For each of the 16 crystals that contain caesium below, the density and formation energy were calculated with r2SCAN, using VASP.

```json
[
  {"crystal": "CsRbNaYCl6", "structure": "F-43m", "density (g/cm³)": 2.969, "formation energy (eV/atom)": -2.4418},
  {"crystal": "CsCl", "structure": "rock salt", "density (g/cm³)": 3.251, "formation energy (eV/atom)": -2.2317},
  {"crystal": "Cs2InAgCl4F2", "structure": "I4/mmm", "density (g/cm³)": 4.295, "formation energy (eV/atom)": -1.9653},
  {"crystal": "Cs3BiCl6", "structure": "Fm-3m", "density (g/cm³)": 3.265, "formation energy (eV/atom)": -1.8229},
  {"crystal": "Cs2CdPbCl6", "structure": "P4/mmm", "density (g/cm³)": 4.033, "formation energy (eV/atom)": -1.7527},
  {"crystal": "Cs2Pb2Br5Cl", "structure": "I4/mmm", "density (g/cm³)": 4.528, "formation energy (eV/atom)": -1.6218},
  {"crystal": "CsRbCd2Br6", "structure": "Fm-3m", "density (g/cm³)": 4.536, "formation energy (eV/atom)": -1.5559},
  {"crystal": "CsTaS3", "structure": "P6_3mc", "density (g/cm³)": 4.734, "formation energy (eV/atom)": -1.3609},
  {"crystal": "Cs4Bi3Cl3", "structure": "Cm", "density (g/cm³)": 4.236, "formation energy (eV/atom)": -1.2010},
  {"crystal": "CsTaSe3", "structure": "P6_3mc", "density (g/cm³)": 5.777, "formation energy (eV/atom)": -1.1759},
  {"crystal": "Cs5KS6", "structure": "Amm2", "density (g/cm³)": 3.215, "formation energy (eV/atom)": -1.1304},
  {"crystal": "Cs2ZrPCl", "structure": "P-6m2", "density (g/cm³)": 3.442, "formation energy (eV/atom)": -0.9717},
  {"crystal": "CsCdN3O6", "structure": "R3", "density (g/cm³)": 3.927, "formation energy (eV/atom)": -0.7254},
  {"crystal": "CsAgMoS4", "structure": "F-43m", "density (g/cm³)": 2.518, "formation energy (eV/atom)": -0.6261},
  {"crystal": "CsK2Bi", "structure": "Heusler", "density (g/cm³)": 4.106, "formation energy (eV/atom)": -0.5283},
  {"crystal": "CsBe4P3", "structure": "P4/mmm", "density (g/cm³)": 3.172, "formation energy (eV/atom)": -0.4576}
]
```

The density ranges from 2.518 g/cm³ for CsAgMoS4 to 5.777 g/cm³ for CsTaSe3. In this table there is no clear relation between the formation energy and the density.